Calculated work function, mean nearest-neighbour distance and density of states near the Fermi level for films that contain titanium

This page collects the calculated work function, mean nearest-neighbour distance and density of states near the Fermi level of 14 films that contain titanium, obtained with PBE in VASP 6.6.1.

```
crystal           crystal structure                     film  work function (eV)  mean nearest-neighbour distance (Å)  DOS within 0.2 eV of the Fermi level (states/eV per atom)
TiTaW2(010)                       –   9 Å, Ti at the surface               4.570                                 2.71                                                       1.35
Ti2Pt2Si3Ge(010)                  –   9 Å, Ge at the surface               4.548                                 2.44                                                       0.61
Ti2CoNiSi2(100)              Pmn2_1                    3.7 Å               4.527                                 2.33                                                       0.89
Ti4AlSi3(001)                     –  10 Å, Al at the surface               4.196                                 2.50                                                       0.78
TiCo(110)                 CsCl type                    6.3 Å               4.143                                 2.50                                                       0.75
Ti3CN2(100)                  P2_1/m                   15.7 Å               3.874                                 2.06                                                       0.42
Ti5Se2S3(11-20)                   –   8 Å, Se at the surface               3.774                                 2.46                                                       0.69
TiS(11-20)                        –    8 Å, S at the surface               3.685                                 2.43                                                       0.90
TiWC(11-20)                    P3m1                    4.5 Å               3.640                                 2.05                                                       0.78
GdTiN2(001)                       –  10 Å, Ti at the surface               3.634                                 2.06                                                       0.41
Zr3TiN2(010)                   Amm2                    3.8 Å               3.523                                 2.15                                                       0.91
TiTa2(001)                        –  10 Å, Ti at the surface               3.265                                 2.81                                                       1.39
Ti6CN5(100)                    C2/m                    4.5 Å               3.150                                 2.07                                                       0.41
TiSi(100)                      Pnma                   13.1 Å               2.949                                 2.47                                                       0.56
```

Across these crystals, work function and mean nearest-neighbour distance do not follow each other in any clear way. The largest work function belongs to TiTaW2(010) at 4.570 eV, the smallest work function to TiSi(100) at 2.949 eV.